Below are the band gaps of 11 crystals that contain oxygen. They were calculated with SCAN. The program was VASP. Before these calculations, the structures were relaxed with another method. That method was PBEsol. Mean atomic mass comes directly from the formula. The calculations do not produce it.

| crystal | band gap (eV) | mean atomic mass (u) |
|---|---|---|
| TiSi2O6 (C222) | 4.7 | 22 |
| SiGeO4 (I4_1md) | 3.7 | 27 |
| Ti2NbVO8 (Immm) | 0.3 | 31 |
| Si2GeSnO8 (P-4m2) | 4.0 | 31 |
| Ca2TiSnO6 (P4/mmm) | 3.4 | 34 |
| Li2TaNbO6 (Pmm2) | 2.3 | 38 |
| Ge2SnO6 (C222) | 3.0 | 40 |
| Ca2LaNbO6 (Pmm2) | 2.6 | 41 |
| ScBiO3 (cubic perovskite) | 1.0 | 60 |
| ZrRuPb2O6 (Fm-3m) | 0.0 | 70 |
| Zr3Hf3O2 (P321) | 0.0 | 105 |

The table shows a tendency. The mean atomic mass mostly falls as the band gap grows. Ge2SnO6 and Ti2NbVO8 form an exception. Ge2SnO6 has the larger band gap of the two, with 3.0 eV against 0.3 eV. Its mean atomic mass, however, is higher, with 40 u against 31 u. The mean band gap is 4.1 eV for the 3 crystals that contain silicon. It is 1.6 eV for all other crystals.